## Results for crystals of space group Imm2: shear modulus, maximum zone-centre phonon frequency without LO shift, Debye temperature and bulk modulus

The table that follows gives calculated values of shear modulus, maximum zone-centre phonon frequency without LO shift, Debye temperature and bulk modulus for 8 crystals of space group Imm2. All calculations were run in SevenNet 0.13.0 with SevenNet-l3i5.

```
crystal      shear modulus (GPa)  max. phonon at Γ, no LO shift (cm⁻¹)  elastic Debye temperature (K)  bulk modulus (GPa)
Cd7Te2Se2S3                 13.9                                   262                            178                  44
Ge7Sn3                      18.2                                   224                            206                  54
In5Sb2As2P                  19.1                                   295                            201                  43
Zn3TeSe2                    19.7                                   202                            220                  52
YScInN3                     87.9                                   525                            532                 164
TaNbAsP                     91.5                                   336                            406                 189
ZrHfCrN3                    96.5                                   746                            486                 219
TiTaNbC3                   178.9                                   649                            662                 299
```

A higher shear modulus generally goes along with a higher Debye temperature in this table. A comparison of In5Sb2As2P with Ge7Sn3 runs the other way. With 19.1 GPa against 18.2 GPa, the shear modulus of In5Sb2As2P is higher, while its Debye temperature, 201 K against 206 K, is lower. At the upper end of the Debye temperature values stands TiTaNbC3 with 662 K. The lower end is held by Cd7Te2Se2S3, with 178 K.